For 11 crystals of space group P3m1, the Young's modulus, Poisson's ratio and maximum zone-centre phonon frequency without LO shift listed here come from calculations with MACE-MPA-0+D3(BJ), carried out in MACE 0.3.16. One column stands apart: the mean atomic mass is read off the formula, not obtained from the calculations.

\begin{tabular}{lrrrr}
\hline
crystal & Young's modulus (GPa) & mean atomic mass (u) & Poisson's ratio & max. phonon at Γ, no LO shift (cm⁻¹) \\
\hline
LaInTe3 & 21.2 & 127 & 0.39 & 179.7 \\
LaYS3 & 48.5 & 65 & 0.38 & 285.8 \\
MgZnCdS3 & 51.2 & 50 & 0.37 & 366.0 \\
VSnS4 & 47.5 & 50 & 0.32 & 360.9 \\
Al4SbAs2P & 88.2 & 51 & 0.32 & 439.2 \\
Al5InP6 & 102.7 & 36 & 0.31 & 453.1 \\
ZrTiSe2S2 & 52.5 & 60 & 0.30 & 324.4 \\
ScAlGaN3 & 315.3 & 31 & 0.28 & 688.8 \\
YScAlN3 & 301.7 & 34 & 0.24 & 667.5 \\
Si7SnC8 & 349.7 & 26 & 0.23 & 873.5 \\
In4I3Cl & 10.8 & 109 & 0.18 & 155.2 \\
\hline
\end{tabular}

The Young's modulus spans a range from 10.8 GPa for In4I3Cl up to 349.7 GPa for Si7SnC8. There is a general trend linking the two properties. Crystals whose Young's modulus is higher mostly have a maximum zone-centre phonon frequency without LO shift that is higher too. The trend does not always hold. LaYS3 has a higher Young's modulus than VSnS4 (48.5 GPa against 47.5 GPa), yet its maximum zone-centre phonon frequency without LO shift is lower: 285.8 cm⁻¹ compared with 360.9 cm⁻¹.